## Tabulated minimum direct gap and density for crystals of space group C2/m that contain oxygen

Collected below are the minimum direct gap and density of 10 crystals of space group C2/m that contain oxygen, obtained from PBE calculations carried out with VASP.

```
crystal	minimum direct gap (eV)	density (g/cm³)
LuAlSi2O7	4.881	5.05
NaLiSc2O4	4.056	3.38
LuTiClO3	3.137	5.77
LaMg2NbO6	3.135	4.55
ScInO3	2.801	5.28
LaScCu2O4	2.432	4.97
Ca2HfTeO6	2.335	5.82
Mg2In2O5	1.750	5.37
Sr2SnPbO6	0.903	6.78
Lu4PClO4	0.587	8.18
```

No crystal in the table exceeds LuAlSi2O7 in minimum direct gap (4.881 eV), and none falls below Lu4PClO4 (0.587 eV). A higher density generally goes along with a smaller minimum direct gap in this table. A comparison of LuTiClO3 with LaScCu2O4 runs the other way. With 5.77 g/cm³ against 4.97 g/cm³, the density of LuTiClO3 is higher, while its minimum direct gap, 3.137 eV against 2.432 eV, is larger. Another departure concerns LuAlSi2O7, whose density of 5.05 g/cm³ is higher than the 4.55 g/cm³ of LaMg2NbO6. Even so, the minimum direct gap of LuAlSi2O7 (4.881 eV) is larger than that of LaMg2NbO6 (3.135 eV). Similar as they are in density (5.05 g/cm³ for LuAlSi2O7, 4.97 g/cm³ for LaScCu2O4), these two crystals are far apart in minimum direct gap (4.881 eV and 2.432 eV).